Crystals of space group I-4 that contain selenium: formation energy, lattice parameter a and density

We start from a table of 13 crystals of space group I-4 that contain selenium. The columns give the formation energy, lattice parameter a and density, which were obtained from MACE-MPA-0+D3(BJ) calculations run in MACE.

```
crystal	formation energy (eV/atom)	a (Å)	density (g/cm³)
ZrHfTiSiSe8	-0.88	6.2947	6.2
NaLiIn2Se4	-0.84	6.2276	4.3
NaAl2AgSe4	-0.81	6.2831	4.2
LiGa2AgSe4	-0.68	5.9180	5.0
LiIn2CuSe4	-0.65	5.8227	5.2
LiIn2AgSe4	-0.64	6.0411	5.2
GaInCdSe4	-0.61	5.7676	5.4
Al2CuAgSe4	-0.58	5.7683	4.9
LiIn2AuSe4	-0.57	5.9977	5.9
In2CdSe4	-0.57	5.8662	5.4
Ga2CuAgSe4	-0.44	5.7755	5.6
In2CuAgSe4	-0.40	5.9265	5.7
Cu2HgSiSe4	-0.25	5.6633	6.2
```

If we sort by lattice parameter a, ZrHfTiSiSe8 comes out on top with 6.2947 Å and Cu2HgSiSe4 ends up last with 5.6633 Å. Comparing the columns, crystals with a larger lattice parameter a mostly have a lower formation energy. An exception appears with In2CuAgSe4 and GaInCdSe4. Although In2CuAgSe4 has the larger lattice parameter a (5.9265 Å against 5.7676 Å), its formation energy of -0.40 eV/atom is higher than the -0.61 eV/atom of GaInCdSe4.